The following table holds calculated values of the formation energy, longitudinal speed of sound, Poisson's ratio and Young's modulus for 9 crystals of space group P4/mmm. The calculations were done with PBE in VASP 6.6.1.

| crystal | formation energy (eV/atom) | longitudinal speed of sound (km/s) | Poisson's ratio | Young's modulus (GPa) |
|---|---|---|---|---|
| TiTaMo2 | -0.100 | 4.77 | 0.42 | 98.2 |
| CuMo | 0.239 | 5.31 | 0.38 | 145.7 |
| AlMo3 | 0.010 | 6.11 | 0.34 | 202.9 |
| BaSrCl4 | -2.563 | 3.82 | 0.33 | 32.0 |
| Mg2ZrHfO6 | -2.576 | 7.19 | 0.31 | 190.0 |
| YPbPO | -1.178 | 4.38 | 0.27 | 104.6 |
| InAlN2 | -0.171 | 7.55 | 0.23 | 312.5 |
| YScN2 | -1.745 | 8.32 | 0.20 | 317.1 |
| WSiGe | -0.100 | 6.11 | 0.18 | 371.1 |

The longitudinal speed of sound is highest for YScN2 (8.32 km/s) and lowest for BaSrCl4 (3.82 km/s). The Young's modulus and the longitudinal speed of sound broadly rise together: the crystals with a higher Young's modulus mostly have a higher longitudinal speed of sound. This does not hold for WSiGe and InAlN2. The Young's modulus of WSiGe is higher (371.1 GPa against 312.5 GPa), but its longitudinal speed of sound is lower, at 6.11 km/s against 7.55 km/s.